For 8 crystals with the spinel structure that contain oxygen, the band gap and maximum atomic spin moment were calculated with HSE06 in the unnamed plane-wave code. The values are given below. The crystal structures had been relaxed beforehand with PBEsol.

| crystal | band gap (eV) | max. spin moment of an atom (μB) |
|---|---|---|
| MnIn2O4 | 2.21 | 4.105 |
| In2CuO4 | 0.00 | 0.624 |
| MnGa2O4 | 3.13 | 4.023 |
| MgCr2O4 | 4.16 | 2.478 |
| Al2CuO4 | 0.00 | 0.660 |
| MnAl2O4 | 4.58 | 3.989 |
| ZnNi2O4 | 0.00 | 1.143 |
| MgTi2O4 | 0.00 | 0.649 |

The band gap falls step by step along MnAl2O4 4.58 eV, MnGa2O4 3.13 eV, MnIn2O4 2.21 eV, where only one element changes, down its group. The maximum atomic spin moment and the band gap tend to increase together. An exception is MnIn2O4: its maximum atomic spin moment is larger than that of MgCr2O4 (4.105 μB against 2.478 μB), yet its band gap is smaller (2.21 eV against 4.16 eV).